## Computed density of states near the Fermi level and lattice parameter a in crystals of space group Immm that contain nitrogen

The table below lists the density of states near the Fermi level and lattice parameter a of 15 crystals of space group Immm that contain nitrogen, which I calculated with PBEsol in VASP 6.6.1. The mean atomic mass is taken from the formula, so it is not a calculated result like the rest of the table.

```
crystal     DOS within 0.2 eV of the Fermi level (states/eV per atom)  mean atomic mass (u)   a (Å)
Hf2Nb2WN5                                                         0.4                    80  3.1140
Zr2Hf3N5                                                          0.3                    79  3.1890
Zr2Hf3CN4                                                         0.3                    79  3.2090
Hf3Ti2N5                                                          0.3                    70  3.1042
TaNb2CN2                                                          0.4                    68  3.1181
Gd2TiN3                                                           0.3                    67  3.2597
Zr2HfN3                                                           0.3                    67  3.2046
HfNb4N5                                                           0.3                    62  3.0968
Zr4HfN5                                                           0.3                    61  3.2080
Ti2TaN3                                                           0.4                    53  3.0153
Nb2VN3                                                            0.6                    46  3.0309
Zr2VN3                                                            0.5                    46  3.1295
HfV4N5                                                            0.7                    45  2.9598
Zr2Ti2NbN5                                                        0.4                    44  3.1002
Zr2Ti3N5                                                          0.4                    40  3.0719
```

Where the lattice parameter a is larger, the density of states near the Fermi level is mostly lower. Compare Zr2VN3 and HfNb4N5. The lattice parameter a is 3.1295 Å for Zr2VN3 and 3.0968 Å for HfNb4N5, the density of states near the Fermi level 0.5 states/eV per atom and 0.3 states/eV per atom. Here the crystal with the larger lattice parameter a has the higher density of states near the Fermi level, contrary to the trend. The mean lattice parameter a is 3.0401 Å for the 3 crystals that contain vanadium and 3.1409 Å for all others.